The values in the table are computed ones: the ionisation energy, electron affinity and minimum direct gap of 12 films with (100) faces, from r2SCAN runs in GPAW 26.7.0.

```
crystal          crystal structure             film  ionisation energy (eV)  electron affinity (eV)  minimum direct gap (eV)
HfO2(100)                   rutile           12.0 Å                    8.02                    3.41                     4.67
TiGeO4(100)                P-42_1m            6.8 Å                    8.35                    5.54                     2.83
Zn2CdS3(100)                Cmc2_1           11.9 Å                    6.53                    3.82                     2.70
KH2N(100)                 P4_2/ncm            7.4 Å                    3.42                    0.89                     2.55
Na3BiO4(100)                 I-42m            5.2 Å                    6.06                    3.81                     2.25
SnO2(100)                   rutile            9.7 Å                    8.45                    6.25                     2.23
Mg2SeS(100)                   Pmmn            7.5 Å                    5.42                    3.24                     2.17
Cd3Se2S(100)                  Imm2            8.6 Å                    6.08                    4.22                     1.86
AlIn2SbAs2(100)               Imm2            4.4 Å                    5.34                    3.69                     1.65
Ge(100)                   P4_32_12  8.9 Å, H-capped                    5.14                    3.75                     1.40
Si3Sn(100)                    C2/m  9.9 Å, H-capped                    4.82                    3.61                     1.23
GeSn(100)                     Pmna  8.6 Å, H-capped                    4.60                    3.74                     1.05
```

Among these crystals, KH2N(100) has the smallest electron affinity, 0.89 eV, while SnO2(100) has the largest electron affinity, 6.25 eV. The electron affinity and the ionisation energy broadly move together here. Where the electron affinity is larger, the ionisation energy is mostly higher too. Compare Ge(100) with HfO2(100). Although Ge(100) has a larger electron affinity (3.75 eV versus 3.41 eV), its ionisation energy is lower (5.14 eV versus 8.02 eV). If we split the table into the 4 crystals that contain oxygen and the rest, the mean electron affinity comes out at 4.75 eV and 3.37 eV respectively.